The values of lattice parameter b, lattice parameter a and formation energy shown here for 8 crystals of space group P2_1 that contain platinum were obtained from calculations with r2SCAN, run in VASP.

```
crystal,b (Å),a (Å),formation energy (eV/atom)
CoPtSi2,4.6397,4.5225,-0.348
PtRuSiGe,4.8137,4.7767,-0.384
MgAlPt2,4.9561,4.9287,-0.947
Pt2SbN3,5.0724,5.8576,0.435
Pt2AsN3,5.0828,5.1250,0.320
Pt2BiN3,5.8647,4.9323,0.602
Pt4Si3Ge,5.9793,5.6741,-0.633
Pt2Sb2PCl,6.2003,6.3322,-0.442
```

As a rule, though not without exceptions, the lattice parameter b is larger for crystals whose lattice parameter a is larger. A departure from this pattern is seen for Pt2SbN3 and Pt2BiN3. Their lattice parameters a are 5.8576 Å and 4.9323 Å, so Pt2SbN3 has the larger lattice parameter a, but the lattice parameters b are 5.0724 Å and 5.8647 Å, so the lattice parameter b of Pt2SbN3 is smaller. Among these crystals, Pt2Sb2PCl has the largest lattice parameter a, 6.3322 Å, and CoPtSi2 has the smallest, 4.5225 Å. Within the series Pt2AsN3 5.1250 Å, Pt2SbN3 5.8576 Å, Pt2BiN3 4.9323 Å, where one element is replaced by the next one down its group, the lattice parameter a follows no steady direction.